### Density of states near the Fermi level, mean nearest-neighbour distance and degree of spin polarisation near the Fermi level for a set of crystals that contain chromium

The table lists the density of states near the Fermi level, mean nearest-neighbour distance and degree of spin polarisation near the Fermi level of 15 crystals that contain chromium, calculated with PBEsol in VASP 6.6.1.

```
crystal	structure	DOS within 0.2 eV of the Fermi level (states/eV per atom)	mean nearest-neighbour distance (Å)	degree of spin polarisation (%)
Mn2Cr	Fmmm	1.59	2.40	40
CrFe3	R-3m	1.13	2.41	22
CrAs	Pnma	0.72	2.40	11
Cr2SeO	R-3m	0.66	2.32	56
CrW3MoN5	P3m1	0.63	2.13	13
Cr2SbTe	P-6m2	0.63	2.72	27
CsCr2P2	I4/mmm	0.58	2.57	24
Cr2AlCuSe6	R3	0.56	2.48	52
Nb2CrN3	I4/mmm	0.50	2.09	10
Y3CrO6	P-62m	0.49	2.04	99
Ta2Nb2CrN5	C2/m	0.41	2.10	4
CrHg2Ge2	Imm2	0.35	2.64	21
Sr2TiCrO6	P4/mmm	0.30	2.07	96
CrGeTe2	Pnnm	0.28	2.84	94
Hf4CrCN4	R3m	0.25	2.20	13
```

Sorting by mean nearest-neighbour distance gives no clear order in density of states near the Fermi level.